Below are the calculated change in volume per atom, substitution energy and density of states near the Fermi level of 18 phosphorus-doped crystals. The calculations used PBEsol as implemented in Quantum ESPRESSO.

```
crystal     crystal structure                                                              defect  change in volume (%)  substitution energy (eV)  DOS within 0.4 eV of the Fermi level (states/eV per atom)
KLaTa2O6               P4/mmm                                           P-doped, cell of 30 atoms                 4.195                     5.599                                                        0.3
TiN                 rock salt                                           P-doped, cell of 32 atoms                 3.886                     4.303                                                        0.4
NbN                 NiAs type                                           P-doped, cell of 36 atoms                 2.876                     3.769                                                        0.2
HfN                 rock salt                                           P-doped, cell of 32 atoms                 3.342                     3.694                                                        0.3
Ta2N                CdI2 type                                           P-doped, cell of 27 atoms                 3.280                     3.096                                                        0.4
TaWN2                   P-6m2                                           P-doped, cell of 36 atoms                 2.710                     2.131                                                        0.4
TaC                 rock salt                                           P-doped, cell of 32 atoms                 2.900                     1.821                                                        0.3
Ta2NbC3                I4/mmm                                           P-doped, cell of 30 atoms                 2.909                     1.618                                                        0.3
Nb2CN                    Amm2                                           P-doped, cell of 24 atoms                 4.241                     1.514                                                        0.4
TiAl2Mo3C2               P3m1                                           P-doped, cell of 32 atoms                 2.766                     1.487                                                        0.5
RhTe2                    Pa-3                                           P-doped, cell of 24 atoms                -2.227                     0.048                                                        0.6
ZrC                 rock salt                                           P-doped, cell of 32 atoms                 2.498                    -0.027                                                        0.2
NbSi2C3                  P3m1                                           P-doped, cell of 24 atoms                 4.059                    -0.193                                                        0.3
YSe                    I4/mmm  P-doped, −2.4% biaxial strain in the (001) plane, cell of 32 atoms                -0.008                    -0.219                                                        0.5
Nb6AlAs                  Pm-3                                           P-doped, cell of 32 atoms                -0.576                    -0.368                                                        1.0
BaRh2As2               I4/mmm                                           P-doped, cell of 25 atoms                -0.737                    -0.536                                                        0.6
Rh2As            antifluorite                                           P-doped, cell of 24 atoms                -1.192                    -1.041                                                        0.4
MoSiC2                   P3m1                                           P-doped, cell of 48 atoms                 1.592                    -1.087                                                        0.5
```

As a rule, though not without exceptions, the change in volume per atom is larger for crystals whose substitution energy is higher. The comparison of P-doped TaWN2 with P-doped NbSi2C3 runs against the tendency: the substitution energy of P-doped TaWN2 is higher (2.131 eV against -0.193 eV), whereas its change in volume per atom is smaller (2.710 % against 4.059 %). The change in volume per atom ranges from -2.227 % for P-doped RhTe2 to 4.241 % for P-doped Nb2CN. The defect energies are given for neutral defects, with atoms exchanged with the pure elements.